## Data: lattice parameter b and lattice parameter a of crystals of space group Pmm2 that contain sulfur

Calculated lattice parameter b and lattice parameter a of 8 crystals of space group Pmm2 that contain sulfur are given below. Method: GFN1-xTB. Program: tblite. Mean atomic masses are taken from the formulas, not from the calculations.

| crystal | b (Å) | a (Å) | mean atomic mass (u) |
|---|---|---|---|
| NbMo3S8 | 11.3414 | 3.2479 | 53.1 |
| NbW3S8 | 11.4085 | 3.2023 | 75.1 |
| W3MoS8 | 11.5179 | 3.2114 | 75.3 |
| NbWMo2S8 | 11.3454 | 3.2356 | 60.4 |
| TaWMo2S8 | 11.4183 | 3.2248 | 67.8 |
| VWMo2S8 | 11.2987 | 3.2135 | 56.9 |
| TaW3S8 | 11.4641 | 3.1866 | 82.4 |
| ZrTaW2S8 | 11.3135 | 3.3006 | 74.7 |

As a tendency, mean atomic mass is lower in crystals whose lattice parameter a is larger. One exception: ZrTaW2S8, with lattice parameter a 3.3006 Å, has a mean atomic mass of 74.7 u, while VWMo2S8, with lattice parameter a 3.2135 Å, has 56.9 u. So ZrTaW2S8 has the larger lattice parameter a but its mean atomic mass is higher. The largest lattice parameter a belongs to ZrTaW2S8, at 3.3006 Å. The smallest belongs to TaW3S8, at 3.1866 Å.